Calculations with r2SCAN in the unnamed code were carried out for 8 point defects in crystals that contain gold. The table lists the resulting maximum shift of a host atom, defect formation energy, outward shift of the neighbours and gap between filled and empty levels.

| crystal | crystal structure | defect | max. shift of a host atom (Å) | defect formation energy (eV) | mean outward shift of neighbours (Å) | gap between filled and empty levels (eV) |
|---|---|---|---|---|---|---|
| AuSnAs | C2 | Sn-on-As antisite, cell of 36 atoms | 0.19 | 0.496 | 0.13 | 0.0 |
| BaCaAu2Sb2 | P-3m1 | Au vacancy, cell of 23 atoms | 0.13 | 0.730 | −0.11 | 0.0 |
| AgAuO | Cmme | O vacancy, cell of 23 atoms | 0.48 | 0.767 | −0.38 | 1.1 |
| KAuS | Cmcm | S vacancy, cell of 23 atoms | 0.38 | 2.471 | −0.23 | 2.5 |
| InAu7O4 | C2/m | Au vacancy (site 4 of 4), cell of 35 atoms | 0.12 | −0.218 | −0.07 | 0.0 |
| Au2SnS3 | Cc | Au vacancy (site 2 of 2), cell of 35 atoms | 1.01 | 1.116 | −0.72 | 0.2 |
| RbAuIBr2 | P-1 | Au-on-I antisite, cell of 30 atoms | 0.95 | 1.535 | −0.36 | 0.7 |
| Sr2Au2AsP | P-6m2 | Au vacancy (next to 3 P), cell of 23 atoms | 0.09 | 0.863 | 0.02 | 0.0 |

Crystals with a larger gap between filled and empty levels generally had a higher defect formation energy as well. The trend did not hold for the O vacancy in AgAuO compared with the Au vacancy in Au2SnS3. Although the O vacancy in AgAuO had the larger gap between filled and empty levels (1.1 eV versus 0.2 eV), its defect formation energy (0.767 eV) was lower than that of the Au vacancy in Au2SnS3 (1.116 eV).

The defects were treated as neutral. Energies were referenced to exchange of atoms with the pure elements.